Calculated density and volume per atom of crystals of space group R-3m

For 16 crystals of space group R-3m, we collect here the density and volume per atom as obtained from r2SCAN+D3(BJ) calculations carried out in VASP. The column for mean atomic mass is derived from the chemical formula rather than from the calculations.

\begin{tabular}{lrrr}
\hline
crystal & density (g/cm³) & volume per atom (Å³) & mean atomic mass (u) \\
\hline
O & 1.5 & 17.36 & 16.0 \\
Ga2S3 & 4.2 & 18.73 & 47.1 \\
ZnGa2S4 & 3.9 & 20.01 & 47.6 \\
Zn3CdCl8 & 3.7 & 21.90 & 49.3 \\
Mo2N & 9.6 & 11.87 & 68.6 \\
As4Se3 & 5.6 & 22.83 & 76.7 \\
Se & 5.1 & 25.74 & 79.0 \\
ZrSe2 & 5.3 & 26.22 & 83.1 \\
InSe & 5.4 & 29.71 & 96.9 \\
As4Te3 & 6.3 & 25.52 & 97.5 \\
La2GeBr2 & 5.1 & 33.45 & 102.1 \\
Sb4Se3 & 6.1 & 28.27 & 103.4 \\
K3Au3Sb2 & 6.7 & 29.50 & 119.0 \\
Sb & 6.6 & 30.47 & 121.8 \\
In2Te3 & 6.6 & 30.85 & 122.5 \\
MnBi2Te4 & 7.3 & 31.84 & 140.5 \\
\hline
\end{tabular}

On the whole, the density is higher where the mean atomic mass is higher, although the trend is not strict. Among the departures from this tendency is La2GeBr2. Its mean atomic mass of 102.1 u exceeds the 68.6 u of Mo2N, whereas its density (5.1 g/cm³) is lower than the 9.6 g/cm³ found for Mo2N. The atoms of La2GeBr2 take up more room than those of Mo2N, at 33.45 Å³ against 11.87 Å³ per atom. Because density is mean atomic mass over volume per atom, this is why La2GeBr2 is less dense even though its atoms are heavier. Among these crystals, Mo2N has the highest density, at 9.6 g/cm³, while O has the lowest, at 1.5 g/cm³.